The values in this table were calculated, not taken from elsewhere: shear modulus and lattice parameter a for 7 crystals of space group F-43m that contain selenium, from PET-MAD-S 1.6 runs in UPET 0.3.1.

| crystal | shear modulus (GPa) | a (Å) |
|---|---|---|
| LiLu4AlSe8 | 25 | 11.28 |
| CaY4CdSe8 | 14 | 11.87 |
| Ta4InTe4Se4 | 14 | 11.16 |
| Ta4AlTe4Se4 | 17 | 11.01 |
| MgSc4ZnSe8 | 28 | 11.09 |
| GaW4Se8 | 49 | 10.23 |
| Zn4SeO7 | 31 | 8.39 |

There was a general tendency for a larger lattice parameter a to go with a lower shear modulus. One exception was LiLu4AlSe8: its lattice parameter a was larger than that of Ta4InTe4Se4 (11.28 Å against 11.16 Å), yet its shear modulus was higher (25 GPa against 14 GPa).